Listed below are 12 films with (0001) faces with their electron affinity, ionisation energy and minimum direct gap. All values were calculated with PBE+D3(BJ) in VASP 6.6.1. Structural relaxation had been carried out beforehand with PBEsol.

| crystal | crystal structure | film | electron affinity (eV) | ionisation energy (eV) | minimum direct gap (eV) |
|---|---|---|---|---|---|
| Bi2O3(0001) | R-3c | 6.9 Å | 1.84 | 3.97 | 2.131 |
| Sn3N4(0001) | P6_3/m | 6.9 Å | 4.97 | 5.19 | 0.239 |
| Si15Sb2N18(0001) | – | 7 Å, Sb at the surface | 3.73 | 5.20 | 1.512 |
| Si15As2N18(0001) | – | 7 Å, As at the surface | 4.17 | 5.31 | 1.258 |
| Si15P2N18(0001) | – | 7 Å, P at the surface | 4.30 | 5.78 | 1.752 |
| Si3N4(0001) | P6_3/m | 7.3 Å | 3.90 | 5.78 | 1.882 |
| MgSnO3(0001) | R-3 | 18.8 Å | 3.24 | 6.14 | 3.022 |
| Al2O3(0001) | R-3c | 8.7 Å | 1.83 | 6.66 | 4.841 |
| SnO2(0001) | P3_221 | 10.4 Å | 5.52 | 7.30 | 1.785 |
| GeO2(0001) | P3_221 | 5.7 Å | 6.20 | 8.09 | 1.933 |
| SiO2(0001) | P3_221 | 12.7 Å | 4.53 | 8.35 | 3.881 |
| CO2(0001) | P3_121 | 4.6 Å | 3.77 | 9.25 | 5.658 |

The highest ionisation energy in the table is found for CO2(0001) (9.25 eV), and the lowest for Bi2O3(0001) (3.97 eV). A tendency can be seen for the minimum direct gap to be larger where the ionisation energy is higher. This does not hold for Si15P2N18(0001) and Bi2O3(0001). The ionisation energy of Si15P2N18(0001) is higher (5.78 eV against 3.97 eV), but its minimum direct gap is smaller, at 1.752 eV against 2.131 eV. The mean ionisation energy is 7.11 eV among the 7 crystals that contain oxygen and 5.45 eV among the others.